### Work function, maximum atomic spin moment and density of states near the Fermi level of selected films that contain ruthenium

Calculated values of work function, maximum atomic spin moment and density of states near the Fermi level are tabulated for 11 films that contain ruthenium. The method is PBEsol and the program VASP 6.6.1.

```
crystal            crystal structure                     film  work function (eV)  max. spin moment of an atom (μB)  DOS within 0.2 eV of the Fermi level (states/eV per atom)
CuRu3(111)                Cu3Au type                    8.6 Å                 5.2                               0.4                                                       1.65
Fe3Co5Ni5Ru2(010)                  –   9 Å, Ru at the surface                 5.0                               2.6                                                       1.39
Fe2RuPb(110)                 Heusler                    8.7 Å                 4.4                               2.5                                                       1.19
Zn2CdRu(100)                       –   7 Å, Cd at the surface                 4.6                               0.4                                                       0.61
TiTaCoRu(110)                   P4mm                    8.6 Å                 4.5                               1.0                                                       0.84
In7Tl2Ru3(100)                     –  10 Å, Tl at the surface                 4.0                               0.5                                                       0.74
AlCoRu(001)                     Cmcm                   10.6 Å                 4.8                               1.6                                                       1.09
CoCu3Ru(100)                       –   7 Å, Ru at the surface                 5.0                               1.5                                                       0.94
LaMnRuSi2(100)                 I-4m2                    8.1 Å                 3.9                               3.1                                                       0.63
Co3Ru4(11-20)                   R-3m                    6.5 Å                 4.6                               1.5                                                       1.37
AlCoNiRu(110)                  F-43m                    8.1 Å                 4.7                               1.4                                                       1.30
```

The maximum atomic spin moment and the work function appear unrelated for these crystals.